Listed are 12 crystals that contain lithium and their formation energy and mean nearest-neighbour distance. The calculations used r2SCAN and were carried out in VASP.

| crystal | formation energy (eV/atom) | mean nearest-neighbour distance (Å) |
|---|---|---|
| Li2Cd5 (P4/mbm) | −0.140 | 2.9448 |
| K5LiS3 (P-62m) | −1.167 | 2.8148 |
| Li6SbAs (P4/nmm) | −0.776 | 2.7132 |
| LiCu3 (I4/mmm) | −0.014 | 2.5366 |
| LiPtSi (half-Heusler) | −0.588 | 2.4634 |
| LiPSe2 (C2/m) | −0.576 | 2.3923 |
| LiFeP (P4/nmm) | −0.562 | 2.3328 |
| LiNi6P4 (P-6m2) | −0.577 | 2.2628 |
| LiTaO2 (P6_3/mmc) | −2.623 | 2.1140 |
| Na3Li2ReO6 (C2) | −1.986 | 2.0103 |
| LiHf2FeO6 (Amm2) | −2.765 | 1.9452 |
| LiTi2AlO6 (Pmm2) | −2.948 | 1.7947 |

Where the formation energy is higher, the mean nearest-neighbour distance is mostly larger too. Compare LiFeP with K5LiS3. With −0.562 eV/atom against −1.167 eV/atom, LiFeP has the higher formation energy. Its mean nearest-neighbour distance, however, is smaller, at 2.3328 Å against 2.8148 Å. The formation energy ranges from −2.948 eV/atom for LiTi2AlO6 to −0.014 eV/atom for LiCu3. Of the crystals listed, 4 contain oxygen. Their mean formation energy is −2.581 eV/atom, while the remaining crystals average −0.550 eV/atom.